**Band gaps of crystals that contain sulfur**

Below are 7 crystals that contain sulfur. Their band gaps were calculated with r2SCAN+rVV10. The program was VASP. These calculations start from structures relaxed with HSE06. Note the difference between the columns. The mean atomic mass follows from the formula, not from the calculations.

| crystal | band gap (eV) | mean atomic mass (u) |
|---|---|---|
| RhSbS (P2_13) | 1.1 | 85.58 |
| AlGaTeS2 (Pmm2) | 2.6 | 57.69 |
| CdCu2SiS4 (Pmn2_1) | 1.4 | 49.48 |
| Ga2S3 (Cc) | 2.3 | 47.13 |
| ZnCu2SiS4 (Pmn2_1) | 1.7 | 43.60 |
| MnCu2SiS4 (Pmn2_1) | 1.3 | 42.29 |
| AlCuS2 (R-3m) | 1.8 | 38.66 |

The largest band gap in the table belongs to AlGaTeS2, at 2.6 eV. The smallest belongs to RhSbS, at 1.1 eV. In this table the mean atomic mass and the band gap show no clear relation. Take the 3 crystals that contain silicon. Their band gaps average 1.5 eV. The remaining crystals average 1.9 eV.